### Crystals of space group R-3m: calculated maximum atomic spin moment, Fermi velocity and degree of spin polarisation near the Fermi level

We compute the maximum atomic spin moment, Fermi velocity and degree of spin polarisation near the Fermi level of 8 crystals of space group R-3m with PW91, using FLEUR MaX-R8.1, and collect the results in the table below. A preceding relaxation with PBE provides the crystal structures used here.

| crystal | max. spin moment of an atom (μB) | mean Fermi velocity (×10⁵ m/s) | degree of spin polarisation (%) |
|---|---|---|---|
| ZnCoO2 | 2.5 | 1.2 | 100 |
| Co3Pd | 1.8 | 2.9 | 71 |
| Co3Cu | 1.7 | 3.0 | 68 |
| FeNi | 2.6 | 3.4 | 60 |
| FeCo | 2.5 | 2.9 | 59 |
| Co3Rh | 1.8 | 2.9 | 51 |
| Co3Ir | 1.8 | 2.8 | 35 |
| NaTiS2 | 0.5 | 2.6 | 30 |

In this set, the Fermi velocity does not follow the maximum atomic spin moment in any evident way. With 3.4 ×10⁵ m/s, FeNi reaches the highest Fermi velocity of the set. ZnCoO2 marks the other end with 1.2 ×10⁵ m/s.